## Summary of volume per atom, c-axis phonon-limited resistivity at 300 K and Drude plasma energy for crystals that contain titanium

For 10 crystals that contain titanium, the volume per atom, c-axis phonon-limited resistivity at 300 K and Drude plasma energy were calculated in the unnamed plane-wave code with PBEsol, and the table collects the results.

```
crystal	structure	volume per atom (Å³)	c-axis phonon-limited resistivity at 300 K (μΩ cm)	Drude plasma energy (eV)
TiMo2	CdI2 type	15.33	14.0	6.145
TiTaCN	R3m	10.21	21.1	6.842
HfTiCO	P4/mmm	10.75	24.2	6.457
Ti2GaCu	P4/mmm	14.42	38.3	4.142
TiVCN	R3m	9.06	39.1	5.108
Ti3N2	R-3m	10.93	40.8	2.497
Zr2TiAl	P4/mmm	19.30	63.8	4.819
Ti3C2	P-3m1	11.77	66.8	3.110
ScTi5	P-62m	17.63	92.5	2.917
ScTiSi	P4/nmm	17.60	118.1	2.804
```

As a tendency, crystals with a higher c-axis phonon-limited resistivity at 300 K showed a lower Drude plasma energy. One exception was Ti3C2: its c-axis phonon-limited resistivity at 300 K was higher than that of Ti3N2 (66.8 μΩ cm against 40.8 μΩ cm), yet its Drude plasma energy was higher (3.110 eV against 2.497 eV). The mean Drude plasma energy was 5.379 eV for the 4 crystals that contain carbon, against 3.887 eV for the rest. At the top of the range in Drude plasma energy stood TiTaCN with 6.842 eV, and at the bottom Ti3N2 with 2.497 eV.